Crystals of space group P-6m2 that contain arsenic: elastic constant C44 and volume per atom

This table covers 9 crystals of space group P-6m2 that contain arsenic. Listed are elastic constant C44 and volume per atom, calculated at the LDA level with GPAW. LDA usually gives volumes slightly smaller than measured, and so densities slightly too high.

```
crystal  C44 (GPa)  volume per atom (Å³)
BAs              6                 17.62
BaNaAs           8                 29.10
CaLiAs          18                 20.19
BaLiAs          20                 25.50
SrLiAs          21                 22.69
BaAgAs          27                 26.11
BaPdAs          28                 24.72
Y4As2S3         31                 23.86
Y4AsPS3         31                 23.38
```

The largest volume per atom in the table belongs to BaNaAs at 29.10 Å³, the smallest to BAs at 17.62 Å³. The data show no consistent pattern between volume per atom and elastic constant C44. Down the group, volume per atom rises at each step: CaLiAs 20.19 Å³, SrLiAs 22.69 Å³, BaLiAs 25.50 Å³.